The following table presents the maximum gap near the Fermi level and change in volume per atom of 7 point defects in crystals that contain indium, as calculated with r2SCAN+D3(BJ)-ATM using the unnamed code.

```
crystal    crystal structure                      defect  max. gap near the Fermi level (eV)  change in volume (%)
InF3                    R-3c                      25% Sn                               4.194                  3.31
NbInO4                  P2/c  Cd-doped, cell of 24 atoms                               3.694                  1.33
In2O3                   R-3c  Se-doped, cell of 40 atoms                               1.513                  1.20
YAl3In2N6               P3m1   O-doped, cell of 48 atoms                               1.359                 -0.38
In6AsP5                 C222  Ga-doped, cell of 24 atoms                               0.954                 -1.91
InAgO2                  R-3m  Al-doped, cell of 28 atoms                               0.895                 -4.04
InN                 wurtzite  Nb-doped, cell of 36 atoms                               0.324                  0.60
```

As a rule, though with some deviations, the crystals whose maximum gap near the Fermi level is larger are also those whose change in volume per atom is larger. One deviation concerns Ga-doped In6AsP5 and Nb-doped InN. The maximum gap near the Fermi level is larger for Ga-doped In6AsP5, at 0.954 eV against 0.324 eV, but the change in volume per atom of Ga-doped In6AsP5, -1.91 %, is smaller than that of Nb-doped InN, 0.60 %.